Calculated values of defect formation energy, maximum shift of a host atom and outward shift of the neighbours for gallium vacancies

The defect formation energy, maximum shift of a host atom and outward shift of the neighbours shown in the table for 8 gallium vacancies are not measured but computed, using r2SCAN as implemented in the unnamed plane-wave code.

```
crystal      crystal structure                                      defect  defect formation energy (eV)  max. shift of a host atom (Å)  mean outward shift of neighbours (Å)
Ti3Ga                 P6_3/mmc                Ga vacancy, cell of 23 atoms                           2.8                          0.052                                 0.023
Sc3Ga2InN6                P3m1  Ga vacancy (site 1 of 2), cell of 47 atoms                           5.8                          0.161                                 0.127
Zn3Ga2Se6                   R3  Ga vacancy (site 1 of 2), cell of 43 atoms                           4.6                          0.171                                -0.120
Al2GaInN4                   Cm  Ga vacancy (site 2 of 2), cell of 31 atoms                           7.3                          0.228                                 0.208
Ga3AlN4                   P3m1  Ga vacancy (site 2 of 3), cell of 31 atoms                           7.2                          0.243                                 0.186
AlGaBAs3                  P3m1                Ga vacancy, cell of 23 atoms                           3.1                          0.255                                -0.181
GaInS2                       –         Ga vacancy, sheet, cell of 35 atoms                           2.8                          1.278                                -0.532
Ga3In3SbAs5               P3m1  Ga vacancy (site 2 of 3), cell of 35 atoms                           1.4                          2.163                                -0.511
```

The defect formation energy ranges from 1.4 eV for the Ga vacancy in Ga3In3SbAs5 up to 7.3 eV for the Ga vacancy in Al2GaInN4, so these two crystals mark the lowest and the highest defect formation energy in the table. On the whole, the defect formation energy and the outward shift of the neighbours rise together: where the defect formation energy is higher, the outward shift of the neighbours is mostly larger too, with some exceptions. Compare the Ga vacancy in AlGaBAs3 with the Ga vacancy in Ti3Ga: the Ga vacancy in AlGaBAs3 has the higher defect formation energy, 3.1 eV against 2.8 eV, while its outward shift of the neighbours of -0.181 Å is smaller than the 0.023 Å of the Ga vacancy in Ti3Ga. Among the crystals in the table, 3 contain nitrogen. Their mean defect formation energy is 6.8 eV, whereas the mean for the others is 2.9 eV. Each defect here is neutral, and its energy is calculated for atoms exchanged with the pure elements.